**Crystals of space group R3m and their density and elastic constant C44**

For 14 crystals of space group R3m we ran MACE-MPA-0+D3(BJ) calculations in MACE 0.3.16. The table shows the resulting density and elastic constant C44.

| crystal | density (g/cm³) | C44 (GPa) |
|---|---|---|
| Zn2PbI6 | 6.011 | 7.37 |
| CaMgPBr | 3.053 | 3.27 |
| HgZnTe2 | 6.798 | 13.23 |
| CaMgPCl | 2.417 | 3.58 |
| Mg2PbI6 | 5.205 | 6.15 |
| Mg5Zn3Se8 | 5.091 | 44.44 |
| Al6GaP7 | 2.639 | 37.36 |
| ScAgPt3O8 | 8.853 | 15.28 |
| CdHgSeS | 6.408 | 8.92 |
| Zn3CdO4 | 5.881 | 22.93 |
| YSc3InN5 | 5.585 | 115.97 |
| SeCO | 2.336 | 1.61 |
| AgBiSbI | 7.516 | 4.34 |
| YSc3AlN5 | 4.736 | 145.35 |

Among these crystals, ScAgPt3O8 has the highest density (8.853 g/cm³) and SeCO the lowest (2.336 g/cm³). We do not see any clear link between density and elastic constant C44 for these crystals. Crystals that contain phosphorus (3 of them) have a mean density of 2.703 g/cm³, whereas the other crystals average 5.856 g/cm³. A calculated crystal is not always one that can be made. Some of the crystals here exist only on paper, and calculations like these cannot settle the question.